For 10 hafnium-doped crystals, maximum gap near the Fermi level and substitution energy were calculated with PBEsol, using Quantum ESPRESSO.

| crystal | crystal structure | defect | max. gap near the Fermi level (eV) | substitution energy (eV) |
|---|---|---|---|---|
| ScAlGa2N4 | Pm | Hf-doped, cell of 32 atoms | 2.587 | 1.66 |
| Ga4In2AsP5 | Cm | Hf-doped, cell of 24 atoms | 0.681 | 0.14 |
| YScInN3 | Imm2 | Hf-doped, cell of 30 atoms | 1.119 | -0.09 |
| Zr3Ge3N8 | R3 | Hf-doped, cell of 28 atoms | 2.225 | -0.20 |
| YSc4InN6 | C2/m | Hf-doped, cell of 36 atoms | 0.722 | -0.22 |
| ZrO2 | Pca2_1 | Hf-doped, cell of 24 atoms | 3.872 | -0.34 |
| SrTiO3 | I4/mcm | Hf-doped, cell of 40 atoms | 2.151 | -0.78 |
| KLaTi2O6 | P4/mmm | Hf-doped, cell of 40 atoms | 1.892 | -0.83 |
| PtSe2 | – | Hf-doped, sheet, cell of 36 atoms | 1.056 | -2.20 |
| Ge3N4 | I-43d | Hf-doped, cell of 28 atoms | 1.772 | -2.80 |

- Sorting by the substitution energy leaves the maximum gap near the Fermi level without a clear pattern.
- 3 crystals here contain indium. Their maximum gap near the Fermi level averages 0.841 eV, against 2.222 eV for the others.
- Maximum gap near the Fermi level ranges from 0.681 eV for Hf-doped Ga4In2AsP5 to 3.872 eV for Hf-doped ZrO2.

Neutral defects only. Atoms are exchanged with the pure elements.